**Table of formation energy, electronic permittivity and static permittivity for crystals that contain tantalum**

For 8 crystals that contain tantalum, the formation energy, electronic permittivity and static permittivity were calculated in the unnamed code with r2SCAN+D3(BJ)-ATM, and the table collects the results.

<table>
<tr><th>crystal</th><th>structure</th><th>formation energy (eV/atom)</th><th>electronic relative permittivity</th><th>static relative permittivity</th></tr>
<tr><td>TaCu3S4</td><td>P-43m</td><td>-0.76</td><td>5.9</td><td>6.24</td></tr>
<tr><td>TaCuAg2Te4</td><td>P-42m</td><td>-0.26</td><td>7.3</td><td>7.76</td></tr>
<tr><td>Y2TaNbO8</td><td>C2</td><td>-3.54</td><td>4.4</td><td>18.94</td></tr>
<tr><td>Sr2TaAlO6</td><td>Fm-3m</td><td>-3.42</td><td>4.0</td><td>22.57</td></tr>
<tr><td>Ba2TaAlO6</td><td>Fm-3m</td><td>-3.34</td><td>4.3</td><td>23.32</td></tr>
<tr><td>Ba2ScTaO6</td><td>Fm-3m</td><td>-3.55</td><td>4.6</td><td>36.43</td></tr>
<tr><td>LiTaO3</td><td>R3c</td><td>-2.97</td><td>4.6</td><td>36.70</td></tr>
<tr><td>LiTa2AgO6</td><td>R3</td><td>-2.58</td><td>5.2</td><td>52.68</td></tr>
</table>

On the whole, the formation energy rose with the electronic permittivity, though not in every case. One exception was Ba2ScTaO6: its electronic permittivity was higher than that of Ba2TaAlO6 (4.6 against 4.3), yet its formation energy was lower (-3.55 eV/atom against -3.34 eV/atom). The formation energy ranged from -3.55 eV/atom for Ba2ScTaO6 to -0.26 eV/atom for TaCuAg2Te4.

The calculations gave no answer on whether each of these crystals can be made. Some have been described only on paper.